The table lists the mean nearest-neighbour distance and effective hole mass of 15 crystals that contain gallium, all calculated with PBEsol in SIESTA 5.4.2.

| crystal | structure | mean nearest-neighbour distance (Å) | hole mass (mₑ) |
|---|---|---|---|
| Al2Ga3Sb2As2P | Cm | 2.48 | 0.265 |
| AgGaS2 | I-42d | 2.36 | 0.371 |
| AlGaIn4P6 | Cm | 2.47 | 0.184 |
| Sc2AlGaIn2N6 | Cm | 2.02 | 1.035 |
| AlGaO3 | C2/m | 1.85 | 3.617 |
| GaCuS2 | R-3m | 2.22 | 0.598 |
| GaInO3 | R-3 | 2.00 | 1.661 |
| Ga2InAs2P | Imm2 | 2.44 | 0.083 |
| AlGa2N3 | Imm2 | 1.91 | 0.482 |
| Ga2SiSe | I-42d | 2.44 | 0.163 |
| AlGa3InP5 | R3m | 2.39 | 0.266 |
| Al2GaSbAs2 | I-4m2 | 2.52 | 0.151 |
| ScAl4GaN6 | P3m1 | 1.92 | 0.874 |
| Ga3InP4 | P3m1 | 2.39 | 0.259 |
| ScGaIn2O6 | R3 | 2.03 | 2.086 |

Crystals with a larger mean nearest-neighbour distance mostly have a smaller effective hole mass. The tendency does not hold for ScGaIn2O6 and AlGa2N3. Of the two, ScGaIn2O6 has the larger mean nearest-neighbour distance (2.03 Å against 1.91 Å), while its effective hole mass is larger: 2.086 mₑ against 0.482 mₑ. Of all entries, Al2GaSbAs2 shows the largest mean nearest-neighbour distance and AlGaO3 the smallest, with 2.52 Å and 1.85 Å respectively.